Table of shear modulus, lattice parameter a and maximum zone-centre phonon frequency without LO shift for crystals with the zinc-blende structure

The following table covers 6 crystals with the zinc-blende structure. Their shear modulus, lattice parameter a and maximum zone-centre phonon frequency without LO shift are not measured values but results of RPBE calculations that I carried out with VASP.

| crystal | shear modulus (GPa) | a (Å) | max. phonon at Γ, no LO shift (cm⁻¹) |
|---|---|---|---|
| SnC | 82.6 | 5.12 | 525.5 |
| InSb | 18.4 | 6.72 | 157.9 |
| GaAs | 37.7 | 5.81 | 243.6 |
| AlP | 47.2 | 5.54 | 420.3 |
| SiC | 184.2 | 4.40 | 767.6 |
| InP | 30.6 | 6.02 | 274.3 |

Of the crystals in the table, SiC has the highest shear modulus (184.2 GPa) and InSb the lowest (18.4 GPa). The order of the crystals by shear modulus is the exact reverse of their order by lattice parameter a.